## Crystals that contain indium: shear modulus, volume per atom and formation energy

Listed are 9 crystals that contain indium with their shear modulus, volume per atom and formation energy, as calculated with PET-MAD-S 1.6 in UPET.

```
crystal        structure  shear modulus (GPa)  volume per atom (Å³)  formation energy (eV/atom)
GaInTlSb3           Imm2                 20.8                33.706                     -0.1151
In4SbAs3           P-43m                 22.6                29.967                     -0.3238
GaIn2Cu3Se3S3       P31m                 21.5                22.143                     -0.5227
InAgAu2             Pmm2                 15.2                18.873                     -0.1225
InCuAgAu          P4/mmm                 19.4                16.935                     -0.0338
Ti6AlInC2          Fm-3m                 73.0                14.799                     -0.6974
YGa2InN4            P3m1                 37.1                14.080                     -0.6567
Sc2AlIn3N6          Fmmm                129.0                11.502                     -0.8472
Al5InN6               Cm                112.0                11.194                     -1.3520
```

The highest formation energy is found for InCuAgAu and the lowest formation energy for Al5InN6, at -0.0338 eV/atom and -1.3520 eV/atom. Where the formation energy is higher, the shear modulus is mostly lower. One exception is GaInTlSb3 compared with InAgAu2: its formation energy is higher (-0.1151 eV/atom against -0.1225 eV/atom), but its shear modulus is higher (20.8 GPa against 15.2 GPa). The 3 crystals that contain aluminium have a mean formation energy of -0.9655 eV/atom, the others one of -0.2958 eV/atom.